This table gives the effective hole mass, minimum direct gap and effective electron mass of 6 crystals that contain gallium. The values are results of calculations with r2SCAN+D3(BJ)-ATM in the unnamed plane-wave code.

```
crystal    structure  hole mass (mₑ)  minimum direct gap (eV)  electron mass (mₑ)
GaInS3           R32             0.7                    1.199                0.10
GaSe          P6_3mc             0.3                    1.490                0.15
GaS         P6_3/mmc             0.5                    2.281                0.56
SrAlGaSe4     P4/nbm             0.7                    2.619                0.33
NaMgGaO3        C2/c             2.3                    3.133                0.35
GaInF6           R-3             3.1                    5.631                0.51
```

A trend is visible. Crystals with a larger minimum direct gap mostly show a larger effective electron mass. NaMgGaO3 is an exception. Its minimum direct gap is larger than that of GaS (3.133 eV against 2.281 eV). Yet its effective electron mass, 0.35 mₑ, is smaller than that of GaS, 0.56 mₑ.